**Crystals that contain oxygen: net spin moments per atom**

We calculate the net spin moments per atom of 10 crystals that contain oxygen. We use r2SCAN and run the calculations in VASP 6.6.1. The table below shows the results. All structures are first relaxed with rev-vdW-DF2. Only then do we compute the values. We list the mean atomic mass for comparison. It comes from the formula, not from the calculations.

| crystal | structure | net moment per atom (μB) | mean atomic mass (u) |
|---|---|---|---|
| CoIrBi2O6 | P4mm | 0.36 | 76.51 |
| FeAuSO | R3m | 0.54 | 75.22 |
| Cr4S3I4O | Pmm2 | 1.00 | 68.98 |
| Cr4Te3Cl4O | Pmm2 | 1.07 | 62.38 |
| CdCu2Sn3O6 | P4mm | 0.03 | 57.64 |
| CuGeSn2O4 | Cm | 0.12 | 54.70 |
| MnSbO3 | P4mm | 0.00 | 44.94 |
| TiSbO3 | P4mm | 0.00 | 43.52 |
| VMoO5 | P4/n | 0.14 | 32.41 |
| MnPO3 | C2/m | 0.00 | 26.78 |

As a rule, a higher mean atomic mass comes with a larger net spin moment per atom. The rule is a tendency, not a law. An exception is CoIrBi2O6 against Cr4Te3Cl4O. Its mean atomic mass is higher (76.51 u against 62.38 u), yet its net spin moment per atom is smaller (0.36 μB against 1.07 μB).